Volume per atom, band gap and maximum atomic spin moment for crystals that contain oxygen

7 crystals that contain oxygen are listed below with their volume per atom, band gap and maximum atomic spin moment. All values were calculated with PBEsol in Quantum ESPRESSO 7.5.

```
crystal	structure	volume per atom (Å³)	band gap (eV)	max. spin moment of an atom (μB)
MnN2O6	Pa-3	12.380	1.337	4.17
Ca2NiWO6	Fm-3m	11.552	0.742	1.58
HfTi2WO8	Imm2	11.124	0.000	0.37
MgCrO2	R-3m	9.122	0.000	2.00
SrMnO3	I4/mcm	10.708	0.452	2.20
TiTaN2O	Fmmm	11.291	0.000	0.59
MgCo3O4	C2/m	9.156	0.000	2.49
```

MgCrO2 sits at the bottom in volume per atom with 9.122 Å³. MnN2O6 sits at the top with 12.380 Å³. A larger volume per atom mostly goes with a larger band gap in this table. One case against the trend: for TiTaN2O the volume per atom is 11.291 Å³ and the band gap is 0.000 eV, for SrMnO3 the volume per atom is 10.708 Å³ and the band gap is 0.452 eV. The larger volume per atom here comes with the smaller band gap.

Expect band gaps from PBEsol to be smaller than measured gaps as a rule.